# Single layers that contain bromine, ionisation energy and electron affinity

Calculated with HSEsol in VASP 6.6.1, the ionisation energy and electron affinity of 8 single layers that contain bromine are listed here. All calculations use structures relaxed with PBEsol.

| crystal | ionisation energy (eV) | electron affinity (eV) |
|---|---|---|
| GeSnPBr | 5.51 | 4.3 |
| AlGaPBr | 5.78 | 4.8 |
| AuBr | 6.04 | 3.1 |
| BiSBr | 7.27 | 5.1 |
| ZnHgBr4 | 7.58 | 4.5 |
| BiBr3 | 7.86 | 4.1 |
| CdGeBr4Cl2 | 7.99 | 5.0 |
| CaZnBr4 | 8.20 | 3.5 |

CaZnBr4 has the highest ionisation energy in the table, 8.20 eV. The lowest belongs to GeSnPBr, with 5.51 eV. Across these crystals, ionisation energy and electron affinity appear unrelated.